# Crystals of two elements: volume per atom and density

11 crystals of two elements with their volume per atom and density, calculated with PBE in VASP. Mean atomic mass comes from the formula alone.

```
crystal     structure  volume per atom (Å³)  density (g/cm³)  mean atomic mass (u)
Si6As           Im-3m                 25.69              2.2                    35
RbTi6           Pm-3m                 39.38              2.2                    53
SiGe2     cubic Laves                 19.34              5.0                    58
Ge6N            F-43m                 26.00              4.1                    64
ZnCu         P6_3/mmc                 13.76              7.8                    64
BTe           WC type                 16.95              6.8                    69
LaH            P6/mmm                 28.86              4.0                    70
Cr2Pd    antifluorite                 15.70              7.4                    70
Ir8O15           Pmm2                 11.24             11.4                    77
CsCu2        fluorite                 43.16              3.3                    87
CuRu4           P-3m1                 13.60             11.4                    94
```

Where volume per atom is larger, density is mostly lower. For LaH the volume per atom is larger than for Si6As (28.86 Å³, 25.69 Å³), but the density is higher (4.0 g/cm³, 2.2 g/cm³).

Although its volume per atom is larger, LaH has the higher density of the two. Its mean atomic mass, 70 u compared with 35 u for Si6As, more than makes up for the extra volume. Of all entries, CsCu2 has the largest volume per atom and Ir8O15 the smallest volume per atom, with 43.16 Å³ and 11.24 Å³.